This table holds density and volume per atom for 8 crystals that contain silicon. The calculations used PBEsol+U as implemented in SIESTA 5.4.2.

| crystal | structure | density (g/cm³) | volume per atom (Å³) |
|---|---|---|---|
| TiSiO4 | P2_1/c | 4.229 | 9.2 |
| TiSiO4 | Cmmm | 4.197 | 9.2 |
| SnSiO4 | P2_1/c | 5.845 | 10.0 |
| ZrSiO4 | P2_1/c | 5.049 | 10.0 |
| Si2N2O | Cmc2_1 | 2.810 | 11.8 |
| TiSi2O6 | C222 | 2.332 | 15.8 |
| TiSi3O8 | R3m | 1.882 | 19.1 |
| HfSi3O8 | R3m | 2.700 | 20.0 |

A higher density tends to go with a smaller volume per atom. The trend fails for SnSiO4 and TiSiO4 (P2_1/c). SnSiO4 has the higher density of the two, 5.845 g/cm³ against 4.229 g/cm³. Still, its volume per atom is larger, at 10.0 Å³ against 9.2 Å³. SnSiO4 has the larger volume per atom but is still denser than TiSiO4 (P2_1/c). The reason is its heavier atoms: the mean atomic mass is 35.13 u against 23.32 u. Density is mean atomic mass over volume per atom. The highest density is found for SnSiO4 (5.845 g/cm³), the lowest density for TiSi3O8 (1.882 g/cm³).